Using the unnamed code at the r2SCAN level, we obtain the density of states near the Fermi level and work function for 9 films that contain cobalt. The table below summarizes them. The crystal structures used here come from an earlier relaxation with PBEsol.

| crystal | crystal structure | film | DOS within 0.2 eV of the Fermi level (states/eV per atom) | work function (eV) |
|---|---|---|---|---|
| CoTe2(010) | Pnnm | 12.4 Å | 0.4 | 4.84 |
| CoNiSi4(001) | C2/m | 6.4 Å | 0.4 | 5.01 |
| CoCu2(110) | I4/mmm | 5.2 Å | 0.4 | 4.57 |
| AlCo(110) | CsCl type | 8.0 Å | 0.6 | 4.92 |
| CoAg(11-20) | WC type | 9.3 Å | 0.6 | 4.23 |
| La2Co3(110) | Cmce | 4.3 Å | 0.7 | 2.20 |
| TiAl2Co3(001) | – | 12 Å, Ti at the surface | 0.9 | 3.84 |
| Co2SbAs(010) | Cm | 5.5 Å | 1.0 | 4.76 |
| CoMo(101) | P4/mmm | 8.5 Å | 1.1 | 5.00 |

Among these crystals, CoNiSi4(001) has the largest work function, 5.01 eV, and La2Co3(110) the smallest, 2.20 eV. The work function does not follow the density of states near the Fermi level in any evident way here.